**Drude plasma energy, elastic constant C11 and product of resistivity and mean free path for a set of crystals with the fcc structure**

This table holds calculated Drude plasma energy, elastic constant C11 and product of resistivity and mean free path for 7 crystals with the fcc structure. The calculations used SCAN and were run in VASP 6.6.1.

| crystal | Drude plasma energy (eV) | C11 (GPa) | resistivity × mean free path (×10⁻¹⁶ Ω m²) |
|---|---|---|---|
| Al | 12.54 | 108.62 | 5.0 |
| Ru | 11.00 | 519.49 | 3.5 |
| Rh | 10.41 | 474.22 | 3.3 |
| Ag | 9.37 | 138.86 | 8.4 |
| Pt | 9.29 | 345.37 | 3.5 |
| Au | 9.10 | 179.33 | 8.4 |
| Pd | 7.41 | 227.68 | 4.4 |

Of all crystals listed, Ru has the highest elastic constant C11 (519.49 GPa) and Al the lowest (108.62 GPa). Crystals with a higher elastic constant C11 mostly have a smaller product of resistivity and mean free path. The tendency does not hold for Au and Al. Here Au has the higher elastic constant C11, 179.33 GPa against 108.62 GPa, but a larger product of resistivity and mean free path, 8.4 ×10⁻¹⁶ Ω m² against 5.0 ×10⁻¹⁶ Ω m².